Using SIESTA 5.4.2 at the PW91 level, we calculated the minimum direct gap and effective hole mass of 13 crystals of four elements. The values are listed below. The geometries come from an earlier relaxation with r2SCAN. Unlike the other columns, the mean atomic mass was not calculated. It is fixed by the formula of each crystal.

```
crystal     structure  minimum direct gap (eV)  mean atomic mass (u)  hole mass (mₑ)
KScTi2O6         Amm2                    2.983                    28           1.614
KScZr2O6         Amm2                    3.645                    36           1.797
Na2CdSe2O6       R-3m                    4.022                    37           4.227
YSc2Ga2N5        Imm2                    1.018                    39           0.412
K2CdSe2O6        R-3m                    4.010                    40           5.804
KScSn2O6         Amm2                    1.883                    42           1.592
AlGa3In2N6       P31m                    1.353                    46           0.393
YScInN3          I4mm                    0.649                    48           0.364
KScHf2O6         Amm2                    3.608                    54           1.786
Ba2TiSnO6      P4/mmm                    2.102                    54           1.299
Ba2HfTiO6      P4/mmm                    2.017                    60           1.204
Tl2CdSe2O6       R-3m                    3.049                    70           1.596
LaHfNO2          Imma                    2.223                    73           0.500
```

As the effective hole mass becomes larger, the minimum direct gap mostly becomes larger too, with some exceptions. KScSn2O6 and LaHfNO2 go against this tendency. The effective hole mass is larger for KScSn2O6 (1.592 mₑ) than for LaHfNO2 (0.500 mₑ), whereas the minimum direct gap of KScSn2O6, 1.883 eV, is smaller than that of LaHfNO2, 2.223 eV.